This page collects calculated formation energy, volume per atom and density for 12 crystals of space group Pmm2. The calculations used LDA as implemented in GPAW.

```
crystal    formation energy (eV/atom)  volume per atom (Å³)  density (g/cm³)
Al4SbP3                         -0.46                  21.9            3.059
NaTiSeS                         -1.05                  24.6            3.064
Al4SbAs3                        -0.37                  23.8            3.969
SrPbPI                          -0.68                  40.8            4.603
AlGaSbAs                        -0.24                  25.1            4.854
Ti2AlGa                         -0.48                  15.0            5.328
SiGe2Pb                          0.23                  25.3            6.247
SrZr2PbO6                       -3.23                  13.8            6.903
TiVGe2                          -0.37                  14.4            7.015
ZrNbSiGe                        -0.50                  16.7            7.078
ZrTiPb2O6                       -2.71                  13.1            8.236
TaMoCN                          -0.89                  10.2           12.333
```

The highest density in the table belongs to TaMoCN (12.333 g/cm³), the lowest to Al4SbP3 (3.059 g/cm³). Crystals with a larger volume per atom mostly have a lower density. An exception appears with SiGe2Pb, whose volume per atom of 25.3 Å³ exceeds that of Al4SbP3 (21.9 Å³). Its density, 6.247 g/cm³, is nevertheless higher than that of Al4SbP3, 3.059 g/cm³. Mean atomic mass explains why SiGe2Pb is denser than Al4SbP3. It is 95.14 u for SiGe2Pb and 40.33 u for Al4SbP3, a large enough gap to offset the larger volume per atom of SiGe2Pb. The mean density is 3.961 g/cm³ for the 3 crystals that contain antimony and 6.756 g/cm³ for all others.